Calculated maximum atomic spin moment and density of states near the Fermi level for crystals of space group P-3m1 that contain cobalt

We ran PBE calculations in FLEUR for 8 crystals of space group P-3m1 that contain cobalt, and the table shows the resulting maximum atomic spin moment and density of states near the Fermi level. Structure relaxation was done in an earlier step, using PBEsol. No calculation was needed for the mean atomic mass, because it is set by the formula of each crystal.

```
crystal   max. spin moment of an atom (μB)  mean atomic mass (u)  DOS within 0.2 eV of the Fermi level (states/eV per atom)
MnCoTe2                               3.28                  92.3                                                        0.7
CrCoTe2                               3.17                  91.5                                                        0.6
FeCo2                                 2.35                  57.9                                                        1.0
CoPd                                  1.87                  82.7                                                        0.8
CoGe                                  1.87                  65.8                                                        0.8
AlCo                                  1.84                  43.0                                                        0.8
TiCo                                  1.84                  53.4                                                        1.3
CoIr2Ru3                              1.32                 124.4                                                        1.1
```

Looking at density of states near the Fermi level and maximum atomic spin moment side by side, most crystals with a higher density of states near the Fermi level show a smaller maximum atomic spin moment. The trend does not hold for FeCo2 and AlCo. FeCo2 has a higher density of states near the Fermi level than AlCo (1.0 states/eV per atom and 0.8 states/eV per atom). Its maximum atomic spin moment of 2.35 μB is still larger than the 1.84 μB of AlCo. Among the crystals in the table, MnCoTe2 has the largest maximum atomic spin moment at 3.28 μB, and CoIr2Ru3 has the smallest at 1.32 μB.